Each of the 18 crystals that contain oxygen in this table comes with its shear modulus and mean nearest-neighbour distance, as calculated with SevenNet-0 in SevenNet. Whether all of these crystals can be made remains an open question that calculations of this kind do not answer, and some exist only on paper.

| crystal | shear modulus (GPa) | mean nearest-neighbour distance (Å) |
|---|---|---|
| Bi4SbIO4 (C2/m) | 18.5 | 2.51 |
| LuNiAg2O4 (C2/m) | 23.4 | 2.08 |
| AlGaIn2Cd2O8 (C2/m) | 47.3 | 2.05 |
| TaSeO (Cmmm) | 49.0 | 2.21 |
| Y2Sc2ZrHfO10 (Cm) | 51.4 | 2.10 |
| SrCaTa2O6 (P4/mmm) | 59.0 | 2.18 |
| GaInO3 (R3c) | 59.2 | 1.99 |
| BaNb2PbO6 (P4/mmm) | 64.9 | 2.23 |
| ZrTi2RuO8 (Immm) | 70.8 | 1.99 |
| MgAl4CuO8 (F-43m) | 72.4 | 1.94 |
| ZnAl4CuO8 (F-43m) | 73.2 | 1.94 |
| Mg6CdO7 (I4/mmm) | 75.9 | 2.10 |
| ZrHfGe2O8 (I-4) | 79.6 | 1.85 |
| MoSiO4 (Cmmm) | 81.0 | 1.84 |
| CaTi2SnO6 (Fm-3m) | 88.2 | 2.12 |
| ZrHf2Si4SnO16 (P-4m2) | 93.2 | 1.72 |
| Si2GeSnO8 (Pm) | 131.8 | 1.85 |
| SiGeO4 (Cmmm) | 153.8 | 1.82 |

No crystal in the table exceeds the mean nearest-neighbour distance of Bi4SbIO4, at 2.51 Å, and none falls below that of ZrHf2Si4SnO16, at 1.72 Å. A larger mean nearest-neighbour distance mostly comes with a lower shear modulus. Not every crystal fits. BaNb2PbO6 has a mean nearest-neighbour distance of 2.23 Å and LuNiAg2O4 one of 2.08 Å, so the mean nearest-neighbour distance of BaNb2PbO6 is larger. Yet the shear modulus of BaNb2PbO6 is higher: 64.9 GPa against 23.4 GPa. The mean nearest-neighbour distance barely differs between ZrHfGe2O8 (1.85 Å) and SiGeO4 (1.82 Å), but the shear modulus clearly does, at 79.6 GPa and 153.8 GPa.